### Mean nearest-neighbour distance, bulk modulus and elastic constant C33 of crystals of two elements

The table below lists the mean nearest-neighbour distance, bulk modulus and elastic constant C33 of 6 crystals of two elements, calculated with r2SCAN+D4 in VASP 6.6.1.

| crystal | structure | mean nearest-neighbour distance (Å) | bulk modulus (GPa) | C33 (GPa) |
|---|---|---|---|---|
| MgI2 | R-3m | 2.922 | 16 | 18.1 |
| MgCl2 | R-3m | 2.494 | 22 | 21.5 |
| Bi2Te3 | R-3m | 3.103 | 28 | 29.2 |
| Bi2Se3 | R-3m | 2.898 | 32 | 33.0 |
| BiSe | P-3m1 | 2.926 | 36 | 35.6 |
| GaS | R-3m | 2.330 | 37 | 41.9 |

Of all entries, GaS shows the highest elastic constant C33, 41.9 GPa, and MgI2 the lowest, 18.1 GPa. Without exception, the order of the crystals by elastic constant C33 matches their order by bulk modulus.